## Crystals that contain copper: formation energy and elastic constant C44

I calculated the formation energy and elastic constant C44 of 10 crystals that contain copper with PET-OMAD-S, running UPET 0.3.1, and set out the values in the table below.

```
crystal	structure	formation energy (eV/atom)	C44 (GPa)
Al4CuRh	P4/mmm	-0.368	50
Mg2ZnCuS4	P4mm	-0.869	45
Cu4Ag2AuSn	P3m1	0.175	38
Al3Cu	Cu3Au type	-0.034	30
Al2Cu	I4/mcm	-0.170	29
Zr2CuSe4	spinel	-1.115	16
InCuTeS	R3m	-0.273	15
LuCuS2	P3m1	-1.303	10
CaCu2SiTe4	I-42m	-0.342	4
InCu6AuS4	R-3	0.014	0
```

No crystal in the table exceeds Cu4Ag2AuSn in formation energy (0.175 eV/atom), and none falls below LuCuS2 (-1.303 eV/atom). For these crystals, elastic constant C44 and formation energy seem to vary independently of one another.